The minimum direct gaps of crystals that contain carbon

This table gives calculated minimum direct gaps for 8 crystals that contain carbon. The method is PBE0@PBE, and the program is GPAW. Before these calculations, all structures were relaxed with a different method, PBEsol. The column of mean atomic masses is derived from the formulas rather than computed.

| crystal | minimum direct gap (eV) | mean atomic mass (u) |
|---|---|---|
| CdCO3 (R-3c) | 6.3 | 34.48 |
| Be2C (antifluorite) | 5.7 | 10.01 |
| Al5C3N (P6_3/mmc) | 3.8 | 20.55 |
| Si2GeC3 (I-4m2) | 3.7 | 27.47 |
| SiC (Imm2) | 3.1 | 20.05 |
| CdCS3 (R-3c) | 3.0 | 44.12 |
| Mg3TeC (Pm-3m) | 2.1 | 42.51 |
| HfSi2C3 (Cmc2_1) | 1.4 | 45.12 |

Of all entries, CdCO3 shows the largest minimum direct gap and HfSi2C3 the smallest minimum direct gap. Crystals with a larger minimum direct gap mostly have a lower mean atomic mass. Compare CdCO3 with SiC: a larger minimum direct gap for CdCO3 (6.3 eV against 3.1 eV) comes with a higher mean atomic mass (34.48 u against 20.05 u). For the minimum direct gap, the mean is 2.7 eV over the 3 crystals that contain silicon and 4.2 eV over all others.